Debye temperature, elastic constant C33 and volume per atom of crystals of space group R3

The table below lists the Debye temperature, elastic constant C33 and volume per atom of 15 crystals of space group R3, calculated with PET-OMat-S in UPET 0.3.1. These results say nothing about whether all the crystals can be produced. Some of them are purely hypothetical.

```
crystal	elastic Debye temperature (K)	C33 (GPa)	volume per atom (Å³)
ScBBi2O6	292.1	60.7	14.4
ScGaBi2O6	331.1	141.2	13.3
AlFe3O6	684.8	301.3	10.1
Li7VO6	729.9	162.2	8.8
Ti2ZnNiO6	560.2	238.5	10.5
BaHfAl2O6	518.5	255.3	11.5
Al2FeBiO6	551.1	272.1	10.6
Co3PtSi4	435.9	348.9	11.8
Mg2ZrVS6	359.5	106.7	20.0
Si3Ge3N8	773.8	439.9	10.7
TiFe2BiO6	355.7	166.4	12.2
Ni4Si3Ge	333.4	202.0	11.9
TiFe2PbO6	421.1	211.0	11.9
In7As6P	243.4	96.2	29.2
ScAlBi2O6	384.5	168.1	12.7
```

The lowest Debye temperature is obtained for In7As6P (243.4 K) and the highest Debye temperature for Si3Ge3N8 (773.8 K). Debye temperature and volume per atom run roughly against each other: the crystals with a higher Debye temperature mostly have a smaller volume per atom. A counterexample is given by ScAlBi2O6 and Ni4Si3Ge. Although ScAlBi2O6 has the higher Debye temperature (384.5 K against 333.4 K), a larger volume per atom is obtained for it (12.7 Å³ against 11.9 Å³).